### Formation energy and net spin moment per atom of crystals of space group P-3

For 9 crystals of space group P-3, the table gives the formation energy and net spin moment per atom as calculated with PBE. The calculations were run in VASP. The mean atomic mass needs no calculation of this kind, since it follows from the formula of each crystal.

```
crystal,formation energy (eV/atom),net moment per atom (μB),mean atomic mass (u)
Y2Fe12P7,-0.692,0.26,50.7
Ti7Cr2Ni9,-0.285,0.25,53.7
TiV2Ni3,-0.201,0.00,54.3
La2Ni12P7,-0.739,0.00,57.1
Ca2Co12As7,-0.375,0.14,62.5
Y2Mn12As7,-0.344,1.38,64.8
TiTa2Ni3,-0.233,0.00,97.6
TiTa2Co3,-0.228,0.02,97.8
Lu4CoNi2,-0.356,0.00,125.2
```

The lowest formation energy belongs to La2Ni12P7, at −0.739 eV/atom. The highest belongs to TiV2Ni3, at −0.201 eV/atom. The mean atomic mass does not follow the formation energy in any obvious pattern here. For the 4 crystals that contain titanium, the average formation energy is −0.237 eV/atom. For all the others it is −0.501 eV/atom.